PBE+U calculations in VASP 6.6.1 give the formation energies of the 13 crystals of space group P4/mbm listed here. The mean atomic mass follows directly from each formula.

```
crystal     mean atomic mass (u)  formation energy (eV/atom)
GdNi9Pb2                   91.66                      -0.055
GdIn2Ni9                   76.26                      -0.209
Gd2Ga10Pt3                106.46                      -0.527
GdMg2Pt9                  163.47                      -0.539
Gd2Si2Sn                   97.88                      -0.644
CsTl2FeF5                  76.94                      -2.357
KNa2NiF5                   26.53                      -2.572
Rb3CoF5                    45.59                      -2.692
Cs2RbMnF5                  55.69                      -2.828
Rb2KMnF5                   40.00                      -2.829
Na2MnFeF6                  27.08                      -2.836
Cs2RbMnF7                  49.02                      -2.905
CsRb2CrF7                  44.44                      -2.970
```

The formation energy ranges from -2.970 eV/atom for CsRb2CrF7 to -0.055 eV/atom for GdNi9Pb2. As a rule, where the mean atomic mass is higher, the formation energy is higher too.

Exceptions exist. For Cs2RbMnF7, the mean atomic mass is 49.02 u and the formation energy -2.905 eV/atom, for KNa2NiF5 they are 26.53 u and -2.572 eV/atom, so the mean atomic mass of Cs2RbMnF7 is higher while its formation energy is lower. GdMg2Pt9 is a further exception: its mean atomic mass is higher than that of GdNi9Pb2 (163.47 u against 91.66 u), yet its formation energy is lower (-0.539 eV/atom against -0.055 eV/atom). GdIn2Ni9 and CsTl2FeF5 have nearly the same mean atomic mass, 76.26 u and 76.94 u, but clearly different formation energies, -0.209 eV/atom and -2.357 eV/atom. Averaged over the 5 crystals that contain gadolinium, the formation energy is -0.395 eV/atom, against -2.749 eV/atom for the others.